Below, the table shows the band gap and ionisation energy of 7 films that contain phosphorus, as we calculate them with PBEsol in GPAW.

| crystal | crystal structure | film | band gap (eV) | ionisation energy (eV) |
|---|---|---|---|---|
| In3SbP2(100) | I-4m2 | 8.6 Å | 0.683 | 4.7 |
| AlInAsP(010) | Pm | 14.3 Å | 0.840 | 5.2 |
| K2Sn2AsP(10-10) | – | 7 Å, P at the surface | 0.425 | 3.1 |
| NaLi5P2(11-20) | P3m1 | 8.6 Å | 0.991 | 3.5 |
| AlIn3P4(11-20) | P3m1 | 4.1 Å | 1.993 | 5.7 |
| Cd2PI(11-20) | R3m | 8.7 Å | 1.396 | 5.3 |
| BP(10-10) | wurtzite | 11.0 Å | 0.457 | 5.0 |

Most crystals follow one pattern here: the larger the band gap, the higher the ionisation energy. Compared with BP(10-10), NaLi5P2(11-20) goes against the trend. It has a larger band gap, 0.991 eV instead of 0.457 eV, and still its ionisation energy of 3.5 eV is lower than the 5.0 eV of BP(10-10). The largest band gap we find is that of AlIn3P4(11-20), 1.993 eV, and the smallest band gap is that of K2Sn2AsP(10-10), 0.425 eV.